Electron affinity and minimum direct gap of films with (100) faces that contain oxygen

This record gives calculated electron affinity and minimum direct gap for 12 films with (100) faces that contain oxygen. The calculations were run in GPAW 26.7.0 with PBE0@PBE. The crystal structures had been relaxed with PBE beforehand.

| crystal | crystal structure | film | electron affinity (eV) | minimum direct gap (eV) |
|---|---|---|---|---|
| BAsO4(100) | I-4 | 6.9 Å | 2.5 | 6.27 |
| Sn3S2O4(100) | – | 7 Å, S at the surface | 5.3 | 1.79 |
| ZrO2(100) | Pca2_1 | 8.0 Å | 2.4 | 6.35 |
| HfO2(100) | P4_2/nmc | 10.8 Å | 1.1 | 6.40 |
| NaAuO2(100) | C2/m | 6.0 Å | 3.8 | 4.01 |
| NbSi2BiO8(100) | I-4m2 | 3.4 Å | 4.0 | 3.80 |
| SiO2(100) | rutile | 8.5 Å | 3.2 | 7.27 |
| AlNO4(100) | I-4 | 9.2 Å | 3.6 | 5.66 |
| Al2O3(100) | C2/m | 17.4 Å | 1.8 | 7.00 |
| AlGaO3(100) | C2/m | 17.7 Å | 3.1 | 5.51 |
| GeSnO4(100) | P-42_1m | 4.7 Å | 5.0 | 4.63 |
| MgZnO2(100) | Pmn2_1 | 5.0 Å | 2.9 | 4.71 |

The upper end of the minimum direct gap range was 7.27 eV, for SiO2(100). The lower end was 1.79 eV, for Sn3S2O4(100). Crystals with a larger electron affinity generally had a smaller minimum direct gap. The trend did not hold for SiO2(100) compared with BAsO4(100). Although SiO2(100) had the larger electron affinity (3.2 eV versus 2.5 eV), its minimum direct gap (7.27 eV) was larger than that of BAsO4(100) (6.27 eV).